For 12 films that contain tellurium, the mean nearest-neighbour distance and surface energy were calculated with PET-OMat-S using UPET, and the results are given below.

| crystal | crystal structure | film | mean nearest-neighbour distance (Å) | surface energy (J/m²) |
|---|---|---|---|---|
| Sm2TeO2(101) | I4/mmm | 7.5 Å | 2.4240 | 0.82 |
| Ti2SiTe6(010) | C2/m | 5.4 Å | 2.6464 | 0.42 |
| MnTe2(001) | Pa-3 | 6.3 Å | 2.6597 | 0.35 |
| Ge2SnTe2Se(010) | Cm | 6.3 Å | 2.6772 | 0.32 |
| SnPb2Te2Se(10-10) | P-3m1 | 11.8 Å | 3.0171 | 0.31 |
| Mn3Cd2Te5(11-20) | R3m | 6.8 Å | 2.7222 | 0.27 |
| In2Sb2Te5Se(010) | Cm | 6.4 Å | 2.7517 | 0.24 |
| Zn4CdTe4Se(100) | Imm2 | 8.6 Å | 2.5827 | 0.23 |
| Pb3TeSe2(110) | I4/mmm | 9.3 Å | 3.0564 | 0.18 |
| CdPbTeSe(11-20) | R3m | 6.5 Å | 2.7816 | 0.15 |
| Cd3HgTe4(010) | Cm | 6.9 Å | 2.8128 | 0.15 |
| InTe(001) | rock salt | 6.3 Å | 3.0257 | 0.09 |

The surface energy generally runs against the mean nearest-neighbour distance: a larger mean nearest-neighbour distance mostly comes with a lower surface energy. Against this tendency, Ge2SnTe2Se(010) combines a larger mean nearest-neighbour distance than Zn4CdTe4Se(100) (2.6772 Å against 2.5827 Å) with a surface energy that is higher (0.32 J/m² against 0.23 J/m²). The highest surface energy in the table belongs to Sm2TeO2(101) (0.82 J/m²), the lowest to InTe(001) (0.09 J/m²).